We calculated the surface energy, ionisation energy, minimum direct gap and electron affinity of 7 films that contain phosphorus at the PBEsol level with SIESTA. The values are listed in the table below.

```
crystal          crystal structure    film  surface energy (J/m²)  ionisation energy (eV)  minimum direct gap (eV)  electron affinity (eV)
In5As2P3(11-20)                R3m   8.4 Å                    0.6                    5.02                    1.264                   3.765
InP(110)               zinc blende  12.5 Å                    0.7                    5.13                    1.229                   3.947
Al4SbP3(11-20)                 R3m   9.9 Å                    0.8                    4.86                    0.647                   4.596
Al5InP6(010)                    Cm   5.9 Å                    1.1                    5.51                    0.385                   5.127
K2Be2AsP(11-20)              P-6m2   5.7 Å                    0.8                    3.72                    1.569                   2.342
AlPS4(100)                     I-4  11.1 Å                    0.4                    6.30                    1.988                   4.451
Al2AsP(11-20)                  R3m   9.9 Å                    0.9                    5.35                    1.057                   4.602
```

The surface energy ranges from 0.4 J/m² for AlPS4(100) to 1.1 J/m² for Al5InP6(010). Crystals with a larger minimum direct gap generally have a lower surface energy, although the trend is not without exceptions. K2Be2AsP(11-20) and InP(110) provide a counterexample. The minimum direct gap of K2Be2AsP(11-20) is larger (1.569 eV against 1.229 eV), but the surface energy of K2Be2AsP(11-20) is higher (0.8 J/m² against 0.7 J/m²).